Distance to the site's neighbours and change in volume per atom for a set of germanium-doped crystals

Using PBE in GPAW, we obtained the distance to the site's neighbours and change in volume per atom of 14 germanium-doped crystals. The table shows them.

| crystal | crystal structure | defect | mean distance to neighbours (Å) | change in volume (%) |
|---|---|---|---|---|
| SiO2 | C2 | Ge-doped, cell of 24 atoms | 1.7666 | 1.47 |
| In4AsP3 | P-43m | Ge-doped, cell of 32 atoms | 2.6209 | 0.78 |
| SnC | zinc blende | Ge-doped, cell of 32 atoms | 2.4947 | 4.06 |
| AlP | Imm2 | Ge-doped, +0.8% biaxial strain in the (110) plane, cell of 32 atoms | 2.4650 | 0.53 |
| VAl3 | I4/mmm | Ge-doped, cell of 36 atoms | 2.7686 | -0.09 |
| AlGa2As3 | I-4m2 | Ge-doped, cell of 30 atoms | 2.5314 | 1.31 |
| In6SbAs4P | R3 | Ge-doped, cell of 24 atoms | 2.6416 | 0.12 |
| KAs4ClO6 | P6/mmm | Ge-doped, cell of 36 atoms | 1.8557 | 0.89 |
| Al7As6P | Imm2 | Ge-doped, cell of 28 atoms | 2.5289 | 0.76 |
| Al5InAs6 | P-3m1 | Ge-doped, cell of 36 atoms | 2.7109 | 0.38 |
| Al3Sb2As | P3m1 | Ge-doped, cell of 24 atoms | 2.6757 | 0.79 |
| LiInSn | half-Heusler | Ge-doped, cell of 24 atoms | 2.8667 | -0.81 |
| WMoSi4 | P2 | Ge-doped, cell of 36 atoms | 2.6658 | 0.55 |
| GaInTe2 | R-3m | Ge-doped, cell of 28 atoms | 3.0038 | 0.29 |

- The distance to the site's neighbours largely runs against the change in volume per atom. Crystals with a larger change in volume per atom mostly show a smaller distance to the site's neighbours.
- An exception is Ge-doped Al3Sb2As. Its change in volume per atom of 0.79 % is larger than the 0.53 % of Ge-doped AlP. Its distance to the site's neighbours of 2.6757 Å is larger than the 2.4650 Å of Ge-doped AlP.
- Ge-doped GaInTe2 has the largest distance to the site's neighbours, 3.0038 Å. Ge-doped SiO2 has the smallest distance to the site's neighbours, 1.7666 Å.